Ionisation energy, band gap and electron affinity for a set of films that contain magnesium

Calculations with GPAW 26.7.0 at the HSE06@PBE level have now been completed for 13 films that contain magnesium, and the table gives their ionisation energy, band gap and electron affinity. All structures come from an earlier relaxation with r2SCAN.

| crystal | crystal structure | film | ionisation energy (eV) | band gap (eV) | electron affinity (eV) |
|---|---|---|---|---|---|
| MgHf2O5(001) | Cmcm | 10.4 Å | 6.657 | 5.16 | 1.502 |
| MgZnO2(11-20) | P3m1 | 9.8 Å | 7.173 | 3.87 | 3.304 |
| MgPbSe2(11-20) | R-3m | 4.1 Å | 5.779 | 3.01 | 2.771 |
| MgZn2Se3(010) | Imm2 | 12.2 Å | 6.696 | 2.94 | 3.751 |
| MgCdTe2(11-20) | P3m1 | 6.9 Å | 6.072 | 2.86 | 3.208 |
| MgCdSe2(11-20) | R3m | 8.6 Å | 6.572 | 2.81 | 3.764 |
| Mg3ZnCd2Te6(010) | Cm | 13.6 Å | 5.933 | 2.49 | 3.446 |
| MgCd2Te2Se(11-20) | P3m1 | 8.9 Å | 5.974 | 2.43 | 3.541 |
| SrMgSe2(110) | P4/mmm | 11.8 Å | 5.095 | 2.01 | 3.080 |
| LiMgAs(110) | half-Heusler | 6.6 Å | 4.991 | 1.88 | 3.113 |
| Mg3Se2S(10-10) | P-3m1 | 13.1 Å | 5.087 | 1.76 | 3.328 |
| MgSnAs2(110) | I-42d | 6.5 Å | 5.506 | 1.07 | 4.436 |
| Mg2Si(111) | antifluorite | 11.0 Å | 3.568 | 1.00 | 2.570 |

In general, the ionisation energy is higher where the band gap is larger, with some exceptions. For MgPbSe2(11-20) and MgCdSe2(11-20), things go the other way: MgPbSe2(11-20) leads in band gap with 3.01 eV against 2.81 eV, but its ionisation energy is lower, at 5.779 eV compared with 6.572 eV. Ranked by band gap, MgHf2O5(001) stands at the top with 5.16 eV and Mg2Si(111) at the bottom with 1.00 eV.